The ionisation energy, effective electron mass, minimum direct gap and electron affinity of sheets that contain selenium from calculation

We calculated the ionisation energy, effective electron mass, minimum direct gap and electron affinity of 10 sheets that contain selenium with r2SCAN+rVV10 in VASP 6.6.1. The table collects the results.

\begin{tabular}{lrrrrr}
\hline
crystal & form & ionisation energy (eV) & electron mass (mₑ) & minimum direct gap (eV) & electron affinity (eV) \\
\hline
PtSnSe2S2 & 3 layers & 6.07 & 0.56 & 1.38 & 4.882 \\
Mo2SeS3 & 2 layers & 5.89 & 0.55 & 1.66 & 4.519 \\
WMoSe4 & single layer & 5.46 & 0.43 & 1.59 & 3.870 \\
Ag2WSe4 & 2 layers & 5.36 & 0.67 & 1.51 & 4.137 \\
Sn2SeS & single layer & 4.77 & 0.14 & 1.81 & 3.215 \\
InSe & 2 layers & 5.95 & 0.17 & 1.55 & 4.434 \\
SnSe2 & 2 layers & 6.31 & 0.31 & 1.30 & 5.319 \\
SnSe & single layer & 4.62 & 0.17 & 1.49 & 3.262 \\
MoSe2 & 3 layers & 5.27 & 0.64 & 1.52 & 4.103 \\
PtSnSe4 & single layer & 5.77 & 0.44 & 1.49 & 4.748 \\
\hline
\end{tabular}

In the table, the largest electron affinity belongs to SnSe2 (5.319 eV) and the smallest electron affinity to Sn2SeS (3.215 eV). In general, the ionisation energy is higher for crystals whose electron affinity is larger. Compared with InSe, PtSnSe4 has the larger electron affinity (4.748 eV against 4.434 eV), yet its ionisation energy is lower, at 5.77 eV against 5.95 eV.